The table below lists Debye temperatures for 12 crystals of space group P3m1, calculated with PET-OMat-S in UPET 0.3.1. Unlike the other columns, mean atomic mass follows from the formula alone.

| crystal | elastic Debye temperature (K) | mean atomic mass (u) |
|---|---|---|
| Ge3C | 359 | 57.48 |
| Fe2NCl | 365 | 40.29 |
| FeCoRuGe | 395 | 72.12 |
| Ti2VCN2 | 836 | 31.12 |
| TiSnPbC | 234 | 96.45 |
| Ge15Pb | 283 | 81.04 |
| Ti3Al2W3C4 | 508 | 66.43 |
| AlGaInAs3 | 292 | 72.72 |
| Si7GeC8 | 1052 | 22.83 |
| TaSi3C4 | 658 | 39.16 |
| TaSi2C3 | 597 | 45.53 |
| Co5Ir5Ru2 | 405 | 121.49 |

Values of Debye temperature range from 234 K for TiSnPbC to 1052 K for Si7GeC8. Mean atomic mass and Debye temperature tend to move in opposite directions: where mean atomic mass is higher, Debye temperature is usually lower. Ti3Al2W3C4 and Fe2NCl run against this tendency. Ti3Al2W3C4 has the higher mean atomic mass, 66.43 u against 40.29 u, yet its Debye temperature is higher: 508 K against 365 K. The 3 entries that contain silicon have an average Debye temperature of 769 K, compared with 409 K for all other entries.